Below are density and mean nearest-neighbour distance for 13 crystals of space group I4mm. The values were computed with r2SCAN+rVV10, using VASP 6.6.1. Unlike the other values, the mean atomic mass is not computed. It is derived from the formula.

| crystal | density (g/cm³) | mean nearest-neighbour distance (Å) | mean atomic mass (u) |
|---|---|---|---|
| Ba2SrCaTi4O12 | 5.35 | 2.0865 | 39.3 |
| YScGaN3 | 5.58 | 2.1387 | 40.9 |
| TiWO5 | 4.26 | 1.8472 | 44.5 |
| SrLaAlO4 | 5.99 | 2.0832 | 45.4 |
| YScInN3 | 6.22 | 2.2706 | 48.5 |
| BaLaAlO4 | 6.48 | 2.1256 | 52.5 |
| WSnO5 | 4.90 | 1.8577 | 54.6 |
| TaSbO5 | 4.95 | 1.8927 | 54.7 |
| GeSnO2 | 6.01 | 2.0964 | 55.8 |
| BaSrIrO4 | 7.85 | 2.1645 | 68.7 |
| LaAl3Au | 6.70 | 2.6697 | 83.4 |
| SrPb3O4 | 8.39 | 2.3304 | 96.7 |
| LaIrGe3 | 9.17 | 2.5896 | 109.8 |

As a tendency, density is higher in crystals whose mean nearest-neighbour distance is larger. One exception: YScGaN3, with mean nearest-neighbour distance 2.1387 Å, has a density of 5.58 g/cm³, while GeSnO2, with mean nearest-neighbour distance 2.0964 Å, has 6.01 g/cm³. So YScGaN3 has the larger mean nearest-neighbour distance but its density is lower. A further exception is LaAl3Au. Its mean nearest-neighbour distance of 2.6697 Å is larger than that of SrPb3O4 (2.3304 Å), but its density of 6.70 g/cm³ is lower than the 8.39 g/cm³ of SrPb3O4.